Below you'll find the band gaps of 10 crystals that contain indium. Everything was calculated in GPAW at the HSE06@PBE level. The atomic positions and cells were relaxed with PBEsol first. The mean atomic mass follows directly from the chemical formula, so no calculation was needed for it.

```
crystal             band gap (eV)  mean atomic mass (u)
Ga3InP4 (I-42m)             2.200                 55.99
Al2InBP4 (Pmm2)             1.279                 37.94
Al2GaIn2Sb5 (Cm)            1.003                 96.21
LiZnInS2 (I-4m2)            2.116                 50.25
KInP2O7 (C2)                5.764                 29.81
Al2Ga3InP6 (R3)             2.153                 46.98
Al2GaIn2Sb5 (Imm2)          1.004                 96.21
InAlN2 (Pna2_1)             2.752                 42.45
In2AsP (Pmn2_1)             0.832                 83.88
Al5InSb6 (P31m)             1.432                 81.69
```

KInP2O7 has the largest band gap here, 5.764 eV. At the other end is In2AsP, with 0.832 eV. Crystals with a higher mean atomic mass mostly have a smaller band gap. One exception is Ga3InP4 against Al2InBP4: Ga3InP4 has the higher mean atomic mass (55.99 u versus 37.94 u), but its band gap is larger, 2.200 eV versus 1.279 eV. If you split off the 3 crystals that contain antimony, their average band gap is 1.146 eV, compared with 2.442 eV for the others.